# Table of density of states near the Fermi level and outward shift of the neighbours for carbon vacancies in crystals that contain carbon

For 9 carbon vacancies in crystals that contain carbon, the density of states near the Fermi level and outward shift of the neighbours were calculated with PBEsol using VASP, and the results are collected in the table below.

| crystal | crystal structure | defect | DOS within 0.4 eV of the Fermi level (states/eV per atom) | mean outward shift of neighbours (Å) |
|---|---|---|---|---|
| Ti2GaC | P6_3/mmc | C vacancy, cell of 31 atoms | 0.47 | 0.1 |
| ZrHfC2 | R-3m | C vacancy, cell of 27 atoms | 0.20 | 0.1 |
| HfNbCN | R3m | C vacancy, cell of 27 atoms | 0.36 | 0.1 |
| Nb4CN3 | P-3m1 | C vacancy, cell of 31 atoms | 0.33 | 0.0 |
| Ta3WC2 | P3m1 | C vacancy (next to 6 Ta), cell of 23 atoms | 0.46 | 0.0 |
| HfNbC2 | R-3m | C vacancy, cell of 27 atoms | 0.28 | 0.1 |
| TiNbCN | I-4m2 | C vacancy (next to 2 Nb and 4 Ti), cell of 31 atoms | 0.40 | 0.1 |
| MoSi3C4 | P3m1 | C vacancy (site 3 of 4), cell of 31 atoms | 0.27 | −0.2 |
| WMoSiC | P3m1 | C vacancy, cell of 35 atoms | 0.52 | 0.0 |

In terms of density of states near the Fermi level, the extremes are the C vacancy in WMoSiC (0.52 states/eV per atom) and the C vacancy in ZrHfC2 (0.20 states/eV per atom). In this table, the density of states near the Fermi level and the outward shift of the neighbours show no clear relationship. For the 3 entries that contain hafnium, the mean density of states near the Fermi level comes to 0.28 states/eV per atom. For all other entries it is 0.41 states/eV per atom.